### Table of density and volume per atom for crystals that contain phosphorus

Using SevenNet 0.13.0 and SevenNet-0, we calculated the density and volume per atom for 11 crystals that contain phosphorus, and the table shows the results. One property here is not a result of the calculations at all: the mean atomic mass follows from the formula alone.

| crystal | structure | density (g/cm³) | mean atomic mass (u) | volume per atom (Å³) |
|---|---|---|---|---|
| Ta3Nb3As2P4 | Pmm2 | 9.1 | 91.3 | 16.746 |
| TaP2 | C2/m | 8.3 | 81.0 | 16.175 |
| ZrNbP | Pnma | 6.9 | 71.7 | 17.262 |
| Zr4HfP3C2 | R-3m | 6.8 | 66.0 | 16.212 |
| Zn4Cu4AsP3 | P-43m | 6.1 | 57.0 | 15.633 |
| MnP | Pnma | 6.0 | 43.0 | 11.818 |
| GaInP2 | R-3m | 5.4 | 61.6 | 18.936 |
| Al4SbAs2P | Cm | 3.5 | 51.3 | 24.086 |
| NiSi3P4 | I-42m | 3.1 | 33.4 | 17.679 |
| InPS4 | I-4 | 2.9 | 45.7 | 25.716 |
| Al2GaP3O12 | C2 | 2.7 | 22.7 | 13.725 |

Knowing the volume per atom of a crystal here tells you little about its density. The density of a crystal is its mean atomic mass divided by its volume per atom. For a mass in u and a volume in Å³, multiply by 1.6605 to express this in g/cm³. InPS4 has the largest volume per atom in the table, at 25.716 Å³, and MnP the smallest, at 11.818 Å³.